All values in the table were calculated with PET-OMAD-S in UPET and give the density, elastic constant C12, lattice parameter a and elastic constant C44 of 10 crystals with the fcc structure.

| crystal | density (g/cm³) | C12 (GPa) | a (Å) | C44 (GPa) |
|---|---|---|---|---|
| Fe | 9.405 | 203.8 | 3.4038 | 243 |
| Ru | 12.552 | 217.6 | 3.7677 | 237 |
| Rh | 12.678 | 176.0 | 3.7777 | 201 |
| Al | 2.769 | 61.3 | 4.0149 | 43 |
| Ti | 4.769 | 103.5 | 4.0547 | 50 |
| Li | 0.570 | 11.6 | 4.3248 | 11 |
| Zr | 6.820 | 82.6 | 4.4622 | 32 |
| Sn | 7.494 | 55.2 | 4.7209 | 12 |
| Y | 4.796 | 26.3 | 4.9751 | 30 |
| Ca | 1.643 | 15.4 | 5.4513 | 15 |

The crystals with a higher elastic constant C44 mostly also have a higher elastic constant C12. One exception is Fe, whose elastic constant C44 (243 GPa) is higher than that of Ru (237 GPa) while its elastic constant C12 (203.8 GPa) is lower than that of Ru (217.6 GPa). Ru has the highest elastic constant C12 in the table (217.6 GPa), and Li has the lowest elastic constant C12 (11.6 GPa).